Lattice parameter a and density of crystals of space group P4/nmm that contain antimony

The table summarizes the lattice parameter a and density computed for 9 crystals of space group P4/nmm that contain antimony, using the PET-OMAD-S method as implemented in UPET 0.3.1.

```
crystal,a (Å),density (g/cm³)
InSb,4.8584,7.120
Na2ScBiSb,4.2310,4.661
BaZnSbF,4.4094,6.098
LaAgSb2,4.4316,7.990
LaSbTe,4.3925,6.933
LaAuSb2,4.4737,9.520
NaZnSb,4.3890,4.886
LaPd2Sb2,4.5144,8.875
LaCuSb2,4.3703,7.702
```

The upper end of the lattice parameter a range is occupied by InSb (4.8584 Å) and the lower end by Na2ScBiSb (4.2310 Å). As a general tendency, crystals whose lattice parameter a is larger also have a higher density. An exception is provided by BaZnSbF and LaCuSb2: BaZnSbF has the larger lattice parameter a (4.4094 Å against 4.3703 Å), yet its density is lower (6.098 g/cm³ against 7.702 g/cm³). A further exception was found for InSb and LaAgSb2. The larger lattice parameter a was obtained for InSb (4.8584 Å against 4.4316 Å), yet its density (7.120 g/cm³) is lower than that of LaAgSb2 (7.990 g/cm³). Similar lattice parameters a are obtained for NaZnSb and LaCuSb2 (4.3890 Å against 4.3703 Å), whereas their densities are clearly distinct (4.886 g/cm³ against 7.702 g/cm³). The series LaCuSb2 4.3703 Å, LaAgSb2 4.4316 Å, LaAuSb2 4.4737 Å shows the lattice parameter a growing at each step as one element is replaced by the next heavier member of its group.